For 13 crystals that contain magnesium, the Debye temperature, heat capacity at 300 K, Poisson's ratio and longitudinal speed of sound given below were calculated at the PET-OMAD-S level using UPET 0.3.1.

| crystal | structure | elastic Debye temperature (K) | isobaric heat capacity at 300 K (J/(K·mol of atoms)) | Poisson's ratio | longitudinal speed of sound (km/s) |
|---|---|---|---|---|---|
| MgZn3O4 | Cm | 417.19 | 19.8 | 0.3653 | 6.153 |
| LiMg2Ag3 | P-3m1 | 228.70 | 24.3 | 0.3573 | 3.720 |
| MgCdTe2 | Cm | 162.93 | 24.0 | 0.3561 | 3.326 |
| Mg3ZnS4 | P-43m | 333.27 | 22.2 | 0.3531 | 5.824 |
| MgZnSe2 | R3m | 244.88 | 23.4 | 0.3384 | 4.289 |
| Mg3As2 | C2/m | 318.32 | 23.8 | 0.3027 | 4.962 |
| LiMgRhSn | F-43m | 335.43 | 23.1 | 0.2992 | 4.741 |
| MgCuSb | half-Heusler | 305.98 | 24.3 | 0.2718 | 4.438 |
| Mg2TiSiO6 | R3 | 789.59 | 17.6 | 0.2698 | 8.985 |
| Na4MgZn3As4 | I-42m | 277.32 | 24.7 | 0.2540 | 4.005 |
| CaMg3S4 | Pm-3m | 531.30 | 23.4 | 0.2326 | 7.252 |
| MgO | rock salt | 928.40 | 19.0 | 0.1919 | 9.657 |
| MgScB4 | Pmmm | 1056.40 | 16.4 | 0.1448 | 10.671 |

As a rule, though not without exception, the crystals with a higher Debye temperature also show a higher longitudinal speed of sound. LiMgRhSn and Mg3ZnS4 run against this tendency. The Debye temperature of LiMgRhSn is higher (335.43 K against 333.27 K), yet its longitudinal speed of sound is lower (4.741 km/s against 5.824 km/s). The 3 crystals that contain oxygen have a mean Debye temperature of 711.73 K, compared with 379.45 K for the rest. Among the crystals listed, MgScB4 has the highest Debye temperature (1056.40 K) and MgCdTe2 the lowest (162.93 K).